**Exercise: lattice parameter a and estimated Vickers hardness for a set of crystals of space group P-43m that contain tin**

The values in the table were not taken from experiment but calculated with LDA in CP2K: they gave the lattice parameter a and estimated Vickers hardness of 9 crystals of space group P-43m that contain tin.

```
crystal,a (Å),estimated Vickers hardness (GPa)
Sn5C3,5.343,8
Si3SnC4,4.477,25
Si7Sn,5.517,9
Ge7Sn,5.703,7
Si3Sn5,6.038,6
SnC7,3.951,38
Ge3Sn5,6.122,5
SiGe4Sn3,5.879,6
Si3Ge4Sn,5.611,8
```

The highest estimated Vickers hardness in the table belonged to SnC7, at 38 GPa, while Ge3Sn5 had the lowest estimated Vickers hardness, at 5 GPa. When the crystals were compared by estimated Vickers hardness and by lattice parameter a, a higher estimated Vickers hardness was mostly matched by a smaller lattice parameter a. For Si7Sn compared with Sn5C3, the tendency was reversed. The estimated Vickers hardness was 9 GPa against 8 GPa, while the lattice parameter a was 5.517 Å against 5.343 Å, so Si7Sn had the higher estimated Vickers hardness and still the larger lattice parameter a. Taking only the 3 crystals that contain carbon, we obtained a mean estimated Vickers hardness of 24 GPa, compared with 7 GPa for all others.